### Table of mean nearest-neighbour distance, shear modulus, elastic constant C11 and elastic constant C44 for crystals of space group Pa-3

The table lists the mean nearest-neighbour distance, shear modulus, elastic constant C11 and elastic constant C44 of 9 crystals of space group Pa-3, calculated with MACE-MPA-0 in MACE.

| crystal | mean nearest-neighbour distance (Å) | shear modulus (GPa) | C11 (GPa) | C44 (GPa) |
|---|---|---|---|---|
| PtSe2 | 2.5688 | 32 | 144 | 27.7 |
| NbO2 | 2.0950 | 60 | 347 | 52.3 |
| AlSb | 2.6801 | 23 | 80 | 22.7 |
| ZrS2O6 | 1.6140 | 17 | 77 | 24.0 |
| HfO2 | 2.1109 | 105 | 413 | 89.7 |
| AlN | 1.8379 | 115 | 359 | 100.8 |
| AlAs | 2.4525 | 35 | 104 | 37.0 |
| PdSe2 | 2.4967 | 25 | 101 | 25.7 |
| HfS2O6 | 1.6090 | 19 | 72 | 25.9 |

The highest shear modulus belongs to AlN at 115 GPa, the lowest shear modulus to ZrS2O6 at 17 GPa. In most cases, a crystal with a higher elastic constant C11 also has a higher shear modulus. Not all crystals follow this. PtSe2 has a higher elastic constant C11 than AlAs (144 GPa against 104 GPa) but a lower shear modulus (32 GPa against 35 GPa).